## Crystals of space group P1: calculated band gaps

Here we look at 11 crystals of space group P1. Their band gaps, as listed below, are results of calculations with AM05, performed in SIESTA 5.4.2. The crystal structures used here had previously been relaxed with PBEsol. The mean atomic mass given in the table is not a result of the calculations. It follows directly from the chemical formula.

| crystal | mean atomic mass (u) | band gap (eV) |
|---|---|---|
| MgHf2CdFe4Re4 | 121.83 | 0.0 |
| PdPt3Si2Ge2 | 111.64 | 0.0 |
| In4Se5S | 88.62 | 1.1 |
| In2Se2S | 83.93 | 1.2 |
| Sc2GeTe2Se2 | 82.24 | 0.0 |
| HfTa2Nb2C5 | 78.63 | 0.0 |
| Ta3NbN4O4 | 62.98 | 1.7 |
| Al2Ga3InAs2N4 | 48.65 | 1.3 |
| TaNb3N4O4 | 48.31 | 1.6 |
| TiGe3N4O2 | 35.38 | 2.8 |
| Ti3GeN4O2 | 30.43 | 2.2 |

There is a general tendency for the band gap to be smaller where the mean atomic mass is higher. The trend does not hold for In4Se5S and HfTa2Nb2C5. Although the mean atomic mass of In4Se5S is higher (88.62 u compared with 78.63 u), its band gap of 1.1 eV is larger than the 0.0 eV of HfTa2Nb2C5. The 4 crystals that contain oxygen have a mean band gap of 2.1 eV, while the others have a mean of 0.5 eV.